## Calculated maximum zone-centre phonon frequency without LO shift and volume per atom of crystals with the zinc-blende structure

The maximum zone-centre phonon frequency without LO shift and volume per atom of 9 crystals with the zinc-blende structure were computed with PBE+D3(BJ). VASP was used for all runs, and the table shows the results.

| crystal | max. phonon at Γ, no LO shift (cm⁻¹) | volume per atom (Å³) |
|---|---|---|
| InSb | 173.1 | 35.04 |
| AgI | 105.3 | 34.27 |
| MgSe | 278.6 | 25.82 |
| AlAs | 359.2 | 22.77 |
| ZnS | 276.8 | 19.46 |
| BSb | 600.5 | 17.88 |
| BAs | 697.4 | 13.58 |
| ZnO | 376.6 | 12.13 |
| SiC | 793.5 | 10.27 |

The volume per atom ranges from 10.27 Å³ for SiC to 35.04 Å³ for InSb. In general, a higher maximum zone-centre phonon frequency without LO shift goes with a smaller volume per atom. An exception to the trend: InSb has a higher maximum zone-centre phonon frequency without LO shift than AgI (173.1 cm⁻¹ against 105.3 cm⁻¹), but a larger volume per atom (35.04 Å³ against 34.27 Å³).